Here we look at 8 crystals that contain zinc. Their minimum direct gap and mean nearest-neighbour distance were calculated with PBE in CP2K and are given in the table.

```json
[
  {"crystal": "Zn2P2O7", "structure": "C2/m", "minimum direct gap (eV)": 4.028, "mean nearest-neighbour distance (Å)": 1.64},
  {"crystal": "ZnSiO3", "structure": "R3c", "minimum direct gap (eV)": 3.326, "mean nearest-neighbour distance (Å)": 1.84},
  {"crystal": "ZnO", "structure": "P4_2/mnm", "minimum direct gap (eV)": 0.751, "mean nearest-neighbour distance (Å)": 1.97},
  {"crystal": "Zn3CdO4", "structure": "P-43m", "minimum direct gap (eV)": 0.291, "mean nearest-neighbour distance (Å)": 2.04},
  {"crystal": "ZnCdSnO4", "structure": "Imma", "minimum direct gap (eV)": 0.258, "mean nearest-neighbour distance (Å)": 2.10},
  {"crystal": "Zn4Si3GeP8", "structure": "P-4", "minimum direct gap (eV)": 1.387, "mean nearest-neighbour distance (Å)": 2.31},
  {"crystal": "Y2ZnSe4", "structure": "spinel", "minimum direct gap (eV)": 0.197, "mean nearest-neighbour distance (Å)": 2.63},
  {"crystal": "Mg5ZnSe6", "structure": "Cmmm", "minimum direct gap (eV)": 0.723, "mean nearest-neighbour distance (Å)": 2.73}
]
```

The mean nearest-neighbour distance and the minimum direct gap mostly move in opposite directions here. Not every pair fits. Zn4Si3GeP8 has a mean nearest-neighbour distance of 2.31 Å and Zn3CdO4 one of 2.04 Å, so the mean nearest-neighbour distance of Zn4Si3GeP8 is larger, but the minimum direct gap of Zn4Si3GeP8 is larger: 1.387 eV, compared with 0.291 eV for Zn3CdO4. The largest minimum direct gap belongs to Zn2P2O7 (4.028 eV). The smallest minimum direct gap belongs to Y2ZnSe4 (0.197 eV).